Below are calculated mean nearest-neighbour distance, formation energy and density for 7 crystals of space group R32 that contain nitrogen. Method: PBEsol, program: VASP. The mean atomic mass is simply taken from each formula and isn't part of the calculated results. These results don't show whether each crystal can be made. Some have only been described on paper.

```
crystal	mean nearest-neighbour distance (Å)	formation energy (eV/atom)	density (g/cm³)	mean atomic mass (u)
Zr3CN	2.2730	-1.1565	6.8	59.9
Hf2TiN3	2.2053	-1.5762	11.2	74.5
ZrNb5N6	2.1822	-1.4491	8.3	53.3
HfTi2N3	2.1299	-1.5854	8.5	52.7
Na2TaNO6	1.6786	-1.3798	3.9	33.7
Na2NbNO6	1.6742	-1.4280	2.9	24.9
Na2VNO6	1.6274	-1.4406	2.5	20.7
```

Of all the crystals here, Na2VNO6 has the smallest mean nearest-neighbour distance, 1.6274 Å, and Zr3CN the largest, 2.2730 Å. Mean atomic mass and mean nearest-neighbour distance tend to move together here. The crystals with a higher mean atomic mass mostly show a larger mean nearest-neighbour distance. This does not hold for Hf2TiN3 and Zr3CN, though: the mean atomic mass of Hf2TiN3 is higher (74.5 u compared with 59.9 u), yet its mean nearest-neighbour distance is smaller than that of Zr3CN (2.2053 Å compared with 2.2730 Å).